**Maximum atomic spin moments for crystals that contain tellurium**

The maximum atomic spin moments below were calculated for 8 crystals that contain tellurium with AM05, using SIESTA 5.4.2. All crystal structures had first been relaxed with PBE. The column of mean atomic mass follows directly from each formula.

```json
[
  {"crystal": "FeBiTe3", "structure": "cubic perovskite", "max. spin moment of an atom (μB)": 2.4, "mean atomic mass (u)": 129.53},
  {"crystal": "LuFeTe3", "structure": "cubic perovskite", "max. spin moment of an atom (μB)": 2.4, "mean atomic mass (u)": 122.72},
  {"crystal": "LaFeTe3", "structure": "cubic perovskite", "max. spin moment of an atom (μB)": 2.5, "mean atomic mass (u)": 115.51},
  {"crystal": "CsVAs2Te7", "structure": "C2", "max. spin moment of an atom (μB)": 2.1, "mean atomic mass (u)": 111.54},
  {"crystal": "YFeTe3", "structure": "cubic perovskite", "max. spin moment of an atom (μB)": 2.4, "mean atomic mass (u)": 105.51},
  {"crystal": "ScFeTe3", "structure": "cubic perovskite", "max. spin moment of an atom (μB)": 2.2, "mean atomic mass (u)": 96.72},
  {"crystal": "CrFeTe2", "structure": "Imm2", "max. spin moment of an atom (μB)": 3.6, "mean atomic mass (u)": 90.76},
  {"crystal": "CrTeC", "structure": "Pmn2_1", "max. spin moment of an atom (μB)": 2.2, "mean atomic mass (u)": 63.87}
]
```

Mean atomic mass and maximum atomic spin moment are not clearly related in these data. The maximum atomic spin moment is largest for CrFeTe2, at 3.6 μB, and smallest for CsVAs2Te7, at 2.1 μB.